## Basal-plane lattice thermal conductivity at 300 K and lattice parameter a of crystals of space group R3m

For 6 crystals of space group R3m we have calculated the basal-plane lattice thermal conductivity at 300 K and lattice parameter a with PBEsol, using the unnamed plane-wave code, and the results are collected in the following table. One column stands apart: the mean atomic mass is fixed by the formula and is not a result of the calculations.

| crystal | mean atomic mass (u) | basal-plane lattice thermal conductivity at 300 K (W/(m K)) | a (Å) |
|---|---|---|---|
| Si3Ge | 39.22 | 72 | 3.879 |
| Si3Sn | 50.74 | 48 | 4.033 |
| ZnS | 48.72 | 36 | 3.783 |
| CdS | 72.23 | 12 | 4.123 |
| KNbO3 | 36.00 | 8 | 5.658 |
| HgS | 116.33 | 2 | 4.157 |

Of all the crystals in the table, Si3Ge has the highest basal-plane lattice thermal conductivity at 300 K, 72 W/(m K), and HgS the lowest, 2 W/(m K). A higher basal-plane lattice thermal conductivity at 300 K mostly goes together with a smaller lattice parameter a in this table, although some crystals depart from this. The tendency does not hold for Si3Ge and ZnS. Here the crystal with the higher basal-plane lattice thermal conductivity at 300 K, Si3Ge (72 W/(m K) against 36 W/(m K)), has the larger lattice parameter a: 3.879 Å against 3.783 Å. Consider the series ZnS 36 W/(m K), CdS 12 W/(m K), HgS 2 W/(m K). One element is replaced by the next one down its group, and each time the basal-plane lattice thermal conductivity at 300 K decreases.